Density and mean nearest-neighbour distance of crystals of space group Fm-3m

Values of density and mean nearest-neighbour distance for 12 crystals of space group Fm-3m are given below. They were computed with GPAW using PBE.

```
crystal,density (g/cm³),mean nearest-neighbour distance (Å)
Zr2Co21B6,8.33,2.133
CdCu6Cl8,4.61,2.597
Cs2CuAsCl6,3.78,2.779
Cs2ScInBr6,3.77,3.013
Sr2FeH6,3.81,1.850
HfNbCl6,3.36,2.461
Cs2TiAgF6,4.78,2.298
Sc6InSnC2,4.69,2.456
Ba2ZrSnO6,6.53,2.270
AlPb2BiO6,9.37,2.139
Ba2ZrTaO6,7.33,2.234
Ba2TiMoO6,6.44,2.187
```

Crystals with a larger mean nearest-neighbour distance tend to have a lower density. The tendency does not hold for Ba2ZrSnO6 compared with Sr2FeH6. Although Ba2ZrSnO6 has the larger mean nearest-neighbour distance (2.270 Å, against 1.850 Å for Sr2FeH6), its density of 6.53 g/cm³ is higher than the 3.81 g/cm³ of Sr2FeH6.